The following table reports calculated formation energy, mean nearest-neighbour distance and density for 9 crystals that contain oxygen, obtained with MACE-MPA-0 in MACE.

```
crystal           formation energy (eV/atom)  mean nearest-neighbour distance (Å)  density (g/cm³)
MgHgSi2O6 (R3)                       -2.2634                                 1.87              6.1
HfSnO4 (P2_1/c)                      -2.7336                                 2.09              7.9
Na2TaNbO6 (Pm)                       -2.6830                                 2.05              5.4
SiCO4 (P4/nbm)                       -1.1482                                 1.53              4.1
LuInO3 (C2/m)                        -2.7144                                 2.13              8.1
Zr2N2O (Pnma)                        -2.0702                                 2.24              6.5
Na2GeTeO6 (R3)                       -1.6980                                 2.01              4.5
ZrTiSnPbO6 (R3m)                     -2.5038                                 2.04              6.6
LaY3O6 (R32)                         -3.6324                                 2.27              5.3
```

Values of the formation energy span the interval between -3.6324 eV/atom, found for LaY3O6, and -1.1482 eV/atom, found for SiCO4. The mean nearest-neighbour distance and the formation energy are inversely correlated: where the mean nearest-neighbour distance is larger, the formation energy is usually lower. This trend is not without exceptions. Zr2N2O has a larger mean nearest-neighbour distance than Na2TaNbO6 (2.24 Å against 2.05 Å), yet its formation energy is higher (-2.0702 eV/atom against -2.6830 eV/atom).